### Elastic constant C33, volume per atom and Young's modulus across crystals of space group I4/mmm

This table gathers the elastic constant C33, volume per atom and Young's modulus of 16 crystals of space group I4/mmm, all computed at the PBEsol level with CP2K.

| crystal | C33 (GPa) | volume per atom (Å³) | Young's modulus (GPa) |
|---|---|---|---|
| Cs5Sr2Bi3 | 20.6 | 51.05 | 19.06 |
| K5Sr2Bi3 | 22.8 | 43.88 | 23.15 |
| SnPb4Te5 | 121.1 | 34.15 | 67.20 |
| Sr4Sb2O | 78.3 | 30.48 | 72.35 |
| SnPb4Se5 | 133.1 | 28.82 | 74.09 |
| Ba2HfSe2S2 | 102.2 | 28.49 | 77.94 |
| Si | 184.9 | 21.42 | 118.15 |
| LiHf2 | 34.6 | 20.82 | 74.07 |
| Bi2TeO2 | 97.6 | 20.73 | 93.93 |
| Bi2SeO2 | 121.8 | 19.03 | 91.10 |
| NbGe2 | 313.9 | 16.45 | 276.92 |
| NbAl3 | 279.4 | 15.80 | 255.02 |
| TaAl3 | 284.4 | 15.75 | 254.87 |
| TiAl3 | 223.6 | 15.73 | 212.76 |
| Li3Cl2F | 49.6 | 14.20 | 57.06 |
| Al2Ru | 277.0 | 13.79 | 305.43 |

The elastic constant C33 ranges from 20.6 GPa for Cs5Sr2Bi3 to 313.9 GPa for NbGe2. A higher elastic constant C33 usually goes along with a higher Young's modulus, although the pattern is not strict. One departure from the rule concerns SnPb4Se5 and Bi2TeO2. Although SnPb4Se5 has the higher elastic constant C33 (133.1 GPa, compared with 97.6 GPa), its Young's modulus of 74.09 GPa is lower than the 93.93 GPa of Bi2TeO2. Those 4 crystals that contain aluminium average 266.1 GPa in elastic constant C33, while the remaining ones average 106.7 GPa.